### Calculated mean nearest-neighbour distance, formation energy, effective electron mass and effective hole mass of crystals of space group I4/mmm

The table below lists the mean nearest-neighbour distance, formation energy, effective electron mass and effective hole mass of 6 crystals of space group I4/mmm, all of which I calculated with PBEsol in VASP 6.6.1.

```
crystal       mean nearest-neighbour distance (Å)  formation energy (eV/atom)  electron mass (mₑ)  hole mass (mₑ)
Ba8As4H2O                                   2.817                      -1.154               0.198           0.296
Cs2AgBiI2Br4                                3.048                      -1.182               0.250           0.301
La2ZnO4                                     2.134                      -2.851               0.558           0.673
Li2Ag2I2O                                   2.291                      -0.849               0.232           0.628
Mg3Zn2O5                                    2.104                      -2.248               0.269           0.846
Li2PdH4                                     1.796                      -0.346               0.331           1.100
```

When I compared the effective hole mass with the effective electron mass, a larger effective hole mass was most of the time linked to a larger effective electron mass. An example that breaks the pattern is Li2Ag2I2O compared with Cs2AgBiI2Br4. Its effective hole mass (0.628 mₑ) is larger than that of Cs2AgBiI2Br4 (0.301 mₑ), and still its effective electron mass (0.232 mₑ) is smaller than the 0.250 mₑ of Cs2AgBiI2Br4. The effective electron mass ranges from 0.198 mₑ for Ba8As4H2O to 0.558 mₑ for La2ZnO4.